The table lists the density and shear modulus of 11 crystals of the Cu3Au type, calculated with AM05 in SIESTA.

\begin{tabular}{lrr}
\hline
crystal & density (g/cm³) & shear modulus (GPa) \\
\hline
Ni3Au & 12.925 & 77 \\
Co3Au & 12.884 & 94 \\
Ag3Au & 12.754 & 36 \\
Fe3Au & 11.854 & 72 \\
InAg3 & 10.044 & 27 \\
Cu3Ag & 9.763 & 52 \\
NaPb3 & 9.139 & 11 \\
NaCd3 & 6.822 & 15 \\
NaIn3 & 6.075 & 13 \\
NaSn3 & 6.044 & 12 \\
LiLa3 & 5.470 & 8 \\
\hline
\end{tabular}

Where the shear modulus is higher, the density is mostly higher as well. NaIn3 and NaPb3 run against the tendency. NaIn3 has the higher shear modulus, 13 GPa against 11 GPa, yet the lower density, 6.075 g/cm³ against 9.139 g/cm³. Averaged over the 4 crystals that contain gold, the shear modulus is 70 GPa. Over the others it is 20 GPa.